**Formation energy, density and mean nearest-neighbour distance for crystals that contain aluminium**

The values in the table are not measured but calculated: formation energy, density and mean nearest-neighbour distance for 8 crystals that contain aluminium, obtained with r2SCAN+SOC in the unnamed code. Keep in mind that the mean atomic mass needs no calculation of this kind, since the formula alone fixes it.

| crystal | formation energy (eV/atom) | mean atomic mass (u) | density (g/cm³) | mean nearest-neighbour distance (Å) |
|---|---|---|---|---|
| AlSn (P6_3/mmc) | 0.3194 | 73 | 4.207 | 2.6661 |
| Al5Ag (Pmmm) | 0.0204 | 40 | 4.144 | 2.8284 |
| Al5Cu (Pmmm) | −0.0240 | 33 | 3.637 | 2.7093 |
| AlRu5 (P-62m) | −0.0550 | 89 | 10.825 | 2.6598 |
| TiAl (P4/mmm) | −0.4537 | 37 | 3.871 | 2.8143 |
| SrAlGe (P-6m2) | −0.5606 | 62 | 4.069 | 2.8019 |
| Zr2AlSi2 (Immm) | −0.7979 | 53 | 5.138 | 2.5793 |
| Ga3AlN4 (P3m1) | −0.8931 | 37 | 5.448 | 1.9230 |

The mean nearest-neighbour distance ranges from 1.9230 Å for Ga3AlN4 up to 2.8284 Å for Al5Ag. If we order the crystals by mean nearest-neighbour distance, the density mostly falls along the list. A case that runs against it is Al5Ag, whose mean nearest-neighbour distance of 2.8284 Å exceeds the 2.7093 Å of Al5Cu, while its density of 4.144 g/cm³ is higher than the value for Al5Cu, 3.637 g/cm³. Look at AlSn (mean nearest-neighbour distance 2.6661 Å, density 4.207 g/cm³) and AlRu5 (mean nearest-neighbour distance 2.6598 Å, density 10.825 g/cm³): close in the one, clearly apart in the other.